Results for point defects in crystals that contain gallium: distance to the site's neighbours and change in volume per atom

The following table gives the distance to the site's neighbours and change in volume per atom of 14 point defects in crystals that contain gallium, as calculated in MACE 0.3.16 with MACE-MPA-0+D3(BJ).

| crystal | crystal structure | defect | mean distance to neighbours (Å) | change in volume (%) |
|---|---|---|---|---|
| GaAlN2 | Pmn2_1 | O-doped, cell of 32 atoms | 2.0204 | 0.666 |
| MgGa2O4 | spinel | In-doped, cell of 28 atoms | 2.0644 | 2.813 |
| GaInS2 | P6_3mc | 12.5% Si, +1.5% biaxial strain in the (0001) plane | 2.3235 | −0.487 |
| Ga3InSe4 | P3m1 | Si-doped, cell of 32 atoms | 2.3941 | −1.946 |
| GaSe | P-6m2 | Si-doped, +1% biaxial strain in the (0001) plane, cell of 32 atoms | 2.4027 | −0.315 |
| Ga2InAsP2 | I-4m2 | Ge-doped, cell of 30 atoms | 2.4153 | 0.110 |
| GaIn3N4 | P3m1 | Si-doped, cell of 32 atoms | 2.4280 | 3.191 |
| GaInTeSe | P3m1 | 12.5% P | 2.4921 | −0.955 |
| AlGaInP3 | P3m1 | Cd-doped, cell of 24 atoms | 2.5152 | −0.182 |
| Ga3InS4 | P3m1 | As-doped, cell of 32 atoms | 2.5668 | −0.343 |
| Al2Ga4InSb7 | Cm | Ge-doped, cell of 28 atoms | 2.6974 | 0.173 |
| Ga2Tl2TeSe3 | P3m1 | 25% Mg | 2.7375 | −1.253 |
| Ga4Te3Se | P3m1 | 25% Cd | 2.7703 | 3.092 |
| K2NaGaAs2 | C2/c | Pb-doped, cell of 24 atoms | 2.8235 | 3.835 |

The change in volume per atom ranges from −1.946 % for Si-doped Ga3InSe4 to 3.835 % for Pb-doped K2NaGaAs2. Knowing the distance to the site's neighbours of a crystal in this table says little about its change in volume per atom. Ge-doped Ga2InAsP2 and Si-doped GaIn3N4 have nearly the same distance to the site's neighbours (2.4153 Å and 2.4280 Å), yet their values of change in volume per atom differ clearly: 0.110 % and 3.191 %.